Mean nearest-neighbour distance, elastic constant C44, density and formation energy of crystals that contain thorium

The table holds calculated mean nearest-neighbour distance, elastic constant C44, density and formation energy. It covers 14 crystals that contain thorium. The calculations used PBEsol in the unnamed plane-wave code.

| crystal | mean nearest-neighbour distance (Å) | C44 (GPa) | density (g/cm³) | formation energy (eV/atom) |
|---|---|---|---|---|
| ThDy (CsCl type) | 3.3760 | 49 | 11.059 | 0.10 |
| Th2Ag (I4/mcm) | 3.0702 | 36 | 11.824 | -0.07 |
| ThLaAg4 (P6/mmm) | 2.9385 | 28 | 9.822 | -0.21 |
| ThRu2 (cubic Laves) | 2.8302 | 22 | 13.299 | -0.28 |
| ThNi2 (P6/mmm) | 2.5573 | 19 | 10.995 | -0.40 |
| ThCu2Ge2 (P4/nmm) | 2.5567 | 75 | 9.770 | -0.54 |
| ThB2C (R-3m) | 1.7713 | 94 | 9.122 | -0.56 |
| ThAl8Ni4 (I4/mmm) | 2.5862 | 75 | 6.012 | -0.56 |
| Th2GaH4 (I4/mcm) | 2.1954 | 65 | 9.917 | -0.59 |
| ThCo2Si2 (I4/mmm) | 2.4467 | 115 | 8.850 | -0.86 |
| ThPdSn (half-Heusler) | 2.9063 | 37 | 10.043 | -0.89 |
| ThGeTe (I4/mmm) | 3.0637 | 54 | 9.115 | -1.03 |
| ThPtSn (half-Heusler) | 2.9172 | 38 | 11.857 | -1.06 |
| ThSeO (P4/nmm) | 2.6224 | 71 | 9.730 | -2.98 |

Of all entries, ThCo2Si2 has the highest elastic constant C44: 115 GPa. At the other end is ThNi2, with 19 GPa. The elastic constant C44 and the density tend to move in opposite directions. A higher elastic constant C44 usually comes with a lower density. Compare ThDy and ThLaAg4. The elastic constant C44 of ThDy is higher: 49 GPa against 28 GPa. But its density is higher: 11.059 g/cm³ against 9.822 g/cm³.